The following table gives calculated values for the longitudinal speed of sound, shear modulus and bulk modulus of 20 crystals that contain oxygen. The calculations were carried out in the chgnet package with CHGNet 0.3.0. Only the mean atomic mass is not a calculated quantity here, as it follows from the formula. Not every crystal in this list is known to be makeable. Calculations of this kind cannot decide that, and some of these crystals exist only on paper.

| crystal | structure | longitudinal speed of sound (km/s) | mean atomic mass (u) | shear modulus (GPa) | bulk modulus (GPa) |
|---|---|---|---|---|---|
| Sr2MnPbO6 | P-3m1 | 3.5 | 53 | 13 | 52 |
| Ca3PbO | Pm-3m | 4.3 | 69 | 19 | 63 |
| Cs2KScV2O8 | P3m1 | 4.3 | 41 | 19 | 46 |
| MnCO3 | R-3c | 5.1 | 23 | 19 | 67 |
| HfSO | P2_13 | 3.9 | 76 | 20 | 99 |
| CdCO3 | R-3c | 4.8 | 34 | 22 | 81 |
| VWO5 | Pmn2_1 | 5.4 | 45 | 33 | 115 |
| TaVO4 | I-4m2 | 5.4 | 49 | 38 | 140 |
| TiWO5 | Pmn2_1 | 6.1 | 45 | 43 | 146 |
| Mg3CdO4 | Pm-3m | 6.5 | 31 | 48 | 133 |
| FeSbO4 | I4_1md | 6.0 | 40 | 58 | 132 |
| Ca2VGaO6 | P2_1/c | 7.3 | 30 | 65 | 149 |
| VPbNO2 | P4/mmm | 5.5 | 61 | 71 | 163 |
| Hf2SiPbO8 | P2 | 6.0 | 60 | 76 | 204 |
| ZrGeO4 | Pmn2_1 | 7.3 | 38 | 77 | 191 |
| BaSrHf2O6 | P4/mmm | 5.8 | 68 | 80 | 157 |
| WGeO5 | Pmma | 6.8 | 48 | 84 | 211 |
| WMoO6 | P4/mmm | 7.7 | 47 | 94 | 199 |
| Re2MoO9 | P4/mmm | 7.3 | 51 | 96 | 196 |
| Al2O3 | R-3c | 9.8 | 20 | 116 | 220 |

Of the crystals in the table, Al2O3 has the highest bulk modulus, 220 GPa, and Cs2KScV2O8 has the lowest, 46 GPa. When we compare shear modulus and bulk modulus, we find that the two tend to rise together: a higher shear modulus mostly goes with a higher bulk modulus. The trend does not hold for FeSbO4 and TaVO4. Although the shear modulus of FeSbO4 is higher (58 GPa compared with 38 GPa), its bulk modulus of 132 GPa is lower than the 140 GPa of TaVO4.